Calculated band gaps of crystals that contain carbon

The table below lists the band gaps of 10 crystals that contain carbon, as calculated with HSE06 in VASP. The geometries entering the workflow had already been relaxed using PBEsol, not the method of the property calculations. The mean atomic mass is not a calculated result. It follows directly from the chemical formula.

| crystal | mean atomic mass (u) | band gap (eV) |
|---|---|---|
| NdH3C3O6 (R3m) | 21.48 | 0.000 |
| Nb4WCN4 (P3m1) | 62.35 | 0.000 |
| Ta4WCN4 (P3m1) | 97.57 | 0.000 |
| Zn2C (antifluorite) | 47.59 | 0.843 |
| ZrSiC2 (Cm) | 35.83 | 1.013 |
| HfSiC2 (Cm) | 57.65 | 1.449 |
| Al2CS (R3m) | 24.51 | 1.653 |
| Al2CO (P-6m2) | 20.49 | 2.949 |
| SiC2N4 (Pn-3m) | 15.45 | 5.596 |
| CaMgSiCO6 (R3) | 20.05 | 6.054 |

Across the table, crystals with a larger band gap mostly have a lower mean atomic mass, although the link is not strict. The tendency does not hold for HfSiC2 and NdH3C3O6. Here the crystal with the larger band gap is HfSiC2 (1.449 eV against 0.000 eV), but the mean atomic mass of HfSiC2 (57.65 u) is higher than that of NdH3C3O6 (21.48 u).

These calculations leave open whether all the crystals can be made, since some of them have so far existed only on paper.